**Crystals that contain tellurium: refractive index at 589 nm, band gap, mean nearest-neighbour distance and density**

The table below lists the refractive index at 589 nm, band gap, mean nearest-neighbour distance and density of 7 crystals that contain tellurium. I calculate all values with r2SCAN in VASP.

```
crystal     structure  refractive index at 589 nm  band gap (eV)  mean nearest-neighbour distance (Å)  density (g/cm³)
Pb3Te2Se       I4/mmm                         6.5           0.74                               3.1496              8.0
InTe           I4/mcm                         4.6           0.19                               3.0254              6.0
Sn3Te2Se       I4/mmm                         4.0           0.00                               3.0703              6.2
Cd3Te2Se       I4/mmm                         3.8           0.00                               2.8916              7.0
CdCu2SiTe4       Aem2                         3.3           0.51                               2.5949              5.7
CdCu2SiTe4        I-4                         3.2           0.69                               2.6002              5.7
Ag4TeS5          I4/m                         2.7           0.00                               2.6176              6.2
```

As a rule, though not a strict one, a crystal with a higher refractive index at 589 nm also has a larger mean nearest-neighbour distance. Against this tendency, CdCu2SiTe4 (Aem2) has a higher refractive index at 589 nm than Ag4TeS5 (3.3 against 2.7) and yet a smaller mean nearest-neighbour distance (2.5949 Å against 2.6176 Å). The refractive index at 589 nm is highest for Pb3Te2Se, at 6.5, and lowest for Ag4TeS5, at 2.7. The crystals that contain selenium (3 of them) have a mean refractive index at 589 nm of 4.8, the others one of 3.5.